The following table covers 10 crystals that contain iodine and gives their minimum direct gaps as calculated with LDA in ABINIT. The crystal structures come from an earlier relaxation with rev-vdW-DF2. Unlike the other columns, the mean atomic mass follows from the formula rather than from the calculations.

| crystal | structure | mean atomic mass (u) | minimum direct gap (eV) |
|---|---|---|---|
| SrSnI2Br2 | R3m | 103.32 | 2.1 |
| Ca3SnI8 | P3m1 | 104.51 | 2.1 |
| Ge3SnI8 | P3m1 | 112.65 | 1.6 |
| Ge3SnI8 | P-6m2 | 112.65 | 1.8 |
| Sr3SnI8 | P3m1 | 116.40 | 2.0 |
| SnPbI2Br2 | R3m | 123.25 | 1.9 |
| Ba3SnI8 | P3m1 | 128.83 | 1.8 |
| PbIBr | R3m | 138.00 | 2.2 |
| SnPbI4 | R-3m | 138.92 | 1.8 |
| SnPb3I8 | P3m1 | 146.29 | 1.9 |

PbIBr has the largest minimum direct gap in the table, at 2.2 eV, and Ge3SnI8 (P3m1) the smallest, at 1.6 eV. In this set the minimum direct gap does not follow the mean atomic mass in any clear way.

The minimum direct gap decreases step by step along Ca3SnI8 2.1 eV, Sr3SnI8 2.0 eV, Ba3SnI8 1.8 eV, where only one element moves down its group. Averaged over the 3 crystals that contain bromine, the minimum direct gap is 2.1 eV. The other crystals average 1.9 eV.